# Table of change in volume per atom and density of states near the Fermi level for vanadium-doped crystals that contain carbon

Here we report calculated change in volume per atom and density of states near the Fermi level for 10 vanadium-doped crystals that contain carbon. All values come from PBEsol calculations run in VASP 6.6.1.

```
crystal    crystal structure                     defect  change in volume (%)  DOS within 0.4 eV of the Fermi level (states/eV per atom)
TaNb3C4                Pm-3m  V-doped, cell of 32 atoms                 -1.03                                                       0.37
TaNbC2                  R-3m  V-doped, cell of 28 atoms                 -1.16                                                       0.35
NbSiC2                  P3m1  V-doped, cell of 36 atoms                 -1.32                                                       0.37
TiTa3C4               P4/mmm  V-doped, cell of 32 atoms                 -0.51                                                       0.33
TaNb2CN2               P-6m2  V-doped, cell of 24 atoms                 -1.52                                                       0.40
TaSi3C4                 P3m1  V-doped, cell of 32 atoms                  0.58                                                       0.34
WMo2C3                 P-6m2  V-doped, cell of 24 atoms                 -0.91                                                       0.26
TiTaNb2C2               P3m1  V-doped, cell of 24 atoms                 -1.35                                                       0.62
HfTiC                   Cmmm  V-doped, cell of 24 atoms                 -1.05                                                       0.59
TiTaC2                  R-3m  V-doped, cell of 28 atoms                 -0.74                                                       0.32
```

Looking at the change in volume per atom, the largest value belongs to V-doped TaSi3C4 (0.58 %) and the smallest to V-doped TaNb2CN2 (-1.52 %). Broadly, where the change in volume per atom is larger, the density of states near the Fermi level is lower. One exception is given by V-doped TaSi3C4 and V-doped WMo2C3: the change in volume per atom is larger for V-doped TaSi3C4 (0.58 %) than for V-doped WMo2C3 (-0.91 %), while the density of states near the Fermi level is higher for V-doped TaSi3C4 (0.34 states/eV per atom) than for V-doped WMo2C3 (0.26 states/eV per atom).